## The transverse speed of sound, mean nearest-neighbour distance, shear modulus and electronic permittivity of crystals of space group P-43m from calculations

We use VASP 6.6.1 with PBEsol to calculate the transverse speed of sound, mean nearest-neighbour distance, shear modulus and electronic permittivity of 12 crystals of space group P-43m. The table shows the results.

```
crystal      transverse speed of sound (km/s)  mean nearest-neighbour distance (Å)  shear modulus (GPa)  electronic relative permittivity
NbCu3Se4                                 2.09                                 2.43                   25                               7.8
Be4Se3O                                  3.91                                 1.93                   66                               6.2
Be4Te3Se                                 2.94                                 2.33                   43                               7.3
Be3HgS4                                  3.00                                 2.18                   40                               6.5
Be4SO3                                   6.35                                 1.75                  114                               3.9
K7NaSe4                                  1.83                                 3.23                    8                               3.4
NbCu3Te4                                 1.91                                 2.59                   24                              10.7
Mg3BeSe4                                 2.40                                 2.38                   20                               5.1
Nb4Co4SiGe3                              3.68                                 2.43                  108                              22.6
Ge3C5                                    5.66                                 1.77                  183                               8.4
Mg3CdO4                                  3.04                                 2.01                   37                               3.7
MgBe3Te4                                 2.37                                 2.50                   26                               7.1
```

The transverse speed of sound ranges from 1.83 km/s for K7NaSe4 up to 6.35 km/s for Be4SO3. Crystals with a higher transverse speed of sound tend to have a higher shear modulus as well. The trend breaks for Mg3BeSe4 and NbCu3Se4. Although the transverse speed of sound of Mg3BeSe4 is higher (2.40 km/s, compared with 2.09 km/s for NbCu3Se4), the shear modulus of Mg3BeSe4 is lower (20 GPa, compared with 25 GPa). The 3 crystals that contain oxygen have a mean transverse speed of sound of 4.43 km/s, while the others average 2.88 km/s.